Listed are 13 crystals that contain fluorine with their band gap and net spin moment per atom, as calculated by r2SCAN in the unnamed code. The geometries were taken from an earlier relaxation with PBEsol. Mean atomic masses were determined from the formulae and are not outputs of the calculations.

| crystal | band gap (eV) | net moment per atom (μB) | mean atomic mass (u) |
|---|---|---|---|
| CuSnF6 (P-1) | 1.0 | 0.12 | 37.0 |
| CuPbF6 (P-1) | 0.0 | 0.12 | 48.1 |
| VGeN2F2 (Pm) | 0.5 | 0.17 | 31.6 |
| MnCrF4 (Cmmm) | 0.3 | 0.17 | 30.5 |
| MnFeF4 (Cmmm) | 1.0 | 0.17 | 31.1 |
| VNiI2F (P2/m) | 0.2 | 0.20 | 76.5 |
| NaLiCr2F8 (Immm) | 2.7 | 0.50 | 23.8 |
| MnCuF4 (Cmmm) | 0.0 | 0.67 | 32.4 |
| K2MnCoF6 (P4/mmm) | 0.0 | 0.78 | 30.6 |
| Fe3C2F (P-4m2) | 0.0 | 0.79 | 35.1 |
| SmYO2F2 (R3m) | 0.0 | 0.83 | 51.5 |
| Fe4S3F5 (Cmcm) | 0.0 | 1.25 | 34.5 |
| MnCoF4 (Cmmm) | 1.5 | 1.33 | 31.6 |

No consistent tendency linking the band gap to the net spin moment per atom is observed in the table.